For 16 crystals that contain lithium, the density, volume per atom and formation energy listed here were calculated with PET-MAD-S 1.6, using UPET. As for the mean atomic mass, it follows from the formula and involves no calculation.

| crystal | structure | density (g/cm³) | volume per atom (Å³) | formation energy (eV/atom) | mean atomic mass (u) |
|---|---|---|---|---|---|
| Li3Zn | Fm-3m | 2.210 | 16.195 | −0.0862 | 22 |
| NaLi2F3 | I4/mmm | 2.673 | 9.717 | −3.0544 | 16 |
| NaLiGe2 | Imm2 | 2.696 | 26.971 | 0.0370 | 44 |
| LiGaS2 | Amm2 | 3.059 | 19.102 | −1.1079 | 35 |
| LiCuBrCl | R3m | 3.553 | 21.714 | −1.2366 | 46 |
| Ba6LiSc | P-6m2 | 3.608 | 50.388 | 0.2109 | 109 |
| Li2GeF6 | P321 | 3.619 | 10.221 | −2.9835 | 22 |
| Li9BiSb2 | Immm | 3.991 | 17.856 | −0.6996 | 43 |
| Li2SnF6 | P321 | 4.044 | 11.249 | −2.9786 | 27 |
| Li4AgBr5 | I4/mmm | 4.114 | 21.603 | −1.5791 | 54 |
| Li4PbSe2I2 | P4/mmm | 4.293 | 27.798 | −1.1888 | 72 |
| LiMgIn2 | F-43m | 4.910 | 22.056 | −0.1458 | 65 |
| Li5Sn7 | I4mm | 5.304 | 22.584 | −0.1505 | 72 |
| Li2CuSn | F-43m | 5.344 | 15.236 | −0.3440 | 49 |
| LiGaTe2 | P4/mmm | 5.478 | 25.150 | −0.2868 | 83 |
| Li4Cu3Au3Ge2 | Cm | 8.187 | 16.134 | −0.2338 | 80 |

Between NaLi2F3 and Ba6LiSc lies the full spread in volume per atom, from 9.717 Å³ to 50.388 Å³. In general, a higher mean atomic mass goes together with a larger volume per atom, though not in every case. For Li4Cu3Au3Ge2, the mean atomic mass of 80 u exceeds the 44 u of NaLiGe2, yet its volume per atom is smaller, 16.134 Å³ against 26.971 Å³, contrary to the trend. A further exception is found for Li2CuSn and LiGaS2. Li2CuSn has the higher mean atomic mass (49 u against 35 u), yet its volume per atom of 15.236 Å³ is smaller than the 19.102 Å³ of LiGaS2. On average, the volume per atom is 10.396 Å³ for the 3 crystals that contain fluorine, against 23.291 Å³ for the rest.